The table lists the lattice parameter a and density of states near the Fermi level of 6 crystals of space group Immm, calculated with PBE+D3(BJ) in VASP.

```
crystal   a (Å)  DOS within 0.2 eV of the Fermi level (states/eV per atom)
TaGaF5   3.8039                                                       0.66
Sb2Te3   4.3542                                                       0.63
PdAsSe   3.6856                                                       0.55
CoP4     3.2566                                                       0.48
In3Sb2N  3.2602                                                       0.34
IrP4     3.2909                                                       0.28
```

Of all entries, TaGaF5 reaches the highest density of states near the Fermi level (0.66 states/eV per atom), while IrP4 stays at the lowest (0.28 states/eV per atom). In most pairs of crystals, the one with the higher density of states near the Fermi level also has the larger lattice parameter a. Compare CoP4 with IrP4: CoP4 has the higher density of states near the Fermi level (0.48 states/eV per atom versus 0.28 states/eV per atom) but the smaller lattice parameter a (3.2566 Å versus 3.2909 Å).